Shown below are 7 crystals of space group I4/mmm with their c-axis Drude plasma energy and product of resistivity and mean free path. All values were calculated with PBEsol using Quantum ESPRESSO.

| crystal | c-axis Drude plasma energy (eV) | resistivity × mean free path (×10⁻¹⁶ Ω m²) |
|---|---|---|
| HfRu2Si2 | 6.039 | 13.30 |
| BaRh2P2 | 4.033 | 13.61 |
| CaRh2P2 | 3.873 | 20.30 |
| SrRh2P2 | 4.392 | 13.89 |
| ZrGa3 | 4.814 | 15.16 |
| NbAl3 | 1.763 | 71.67 |
| TiGa3 | 4.329 | 14.22 |

As a rule, a higher c-axis Drude plasma energy goes with a smaller product of resistivity and mean free path, though the pattern is not strict. ZrGa3 and BaRh2P2 go against this tendency. The c-axis Drude plasma energy of ZrGa3 is higher (4.814 eV against 4.033 eV), while its product of resistivity and mean free path is larger: 15.16 ×10⁻¹⁶ Ω m² against 13.61 ×10⁻¹⁶ Ω m². Replacing one element by the next member of its group sometimes raises and sometimes lowers the c-axis Drude plasma energy, as the series CaRh2P2 3.873 eV, SrRh2P2 4.392 eV, BaRh2P2 4.033 eV shows. Among these crystals, the c-axis Drude plasma energy is highest for HfRu2Si2 and lowest for NbAl3, at 6.039 eV and 1.763 eV respectively.